We calculated the formation energy and lattice parameter a of 11 crystals of space group P3m1 that contain phosphorus with optB86b-vdW, using VASP 6.6.1, and collect the results in the table below.

| crystal | formation energy (eV/atom) | a (Å) |
|---|---|---|
| AlBSbP | -0.0908 | 3.77 |
| GaIn2Sb2P | -0.0847 | 4.40 |
| AlGaSbP | -0.2753 | 4.10 |
| Al6SbAs3P2 | -0.4452 | 4.03 |
| TaWMoP3 | -0.6676 | 3.25 |
| AlGa3P4 | -0.4639 | 3.86 |
| Ga6SbAs3P2 | -0.2641 | 4.02 |
| In6SbAs3P2 | -0.1299 | 4.33 |
| Al2PN | -0.7878 | 3.47 |
| AlInSbP | -0.1374 | 4.22 |
| GaIn2AsP2 | -0.2364 | 4.14 |

The lattice parameter a and the formation energy are positively correlated: where the lattice parameter a is larger, the formation energy is usually higher too. This trend is not without exceptions. AlGaSbP has a larger lattice parameter a than AlBSbP (4.10 Å against 3.77 Å), yet its formation energy is lower (-0.2753 eV/atom against -0.0908 eV/atom).

The steps down the group in the series Al6SbAs3P2 4.03 Å, Ga6SbAs3P2 4.02 Å, In6SbAs3P2 4.33 Å do not produce a uniform change in the lattice parameter a. The largest lattice parameter a in the table belongs to GaIn2Sb2P (4.40 Å) and the smallest lattice parameter a to TaWMoP3 (3.25 Å). The 4 crystals that contain indium have a mean lattice parameter a of 4.27 Å, compared with 3.79 Å for the remaining crystals.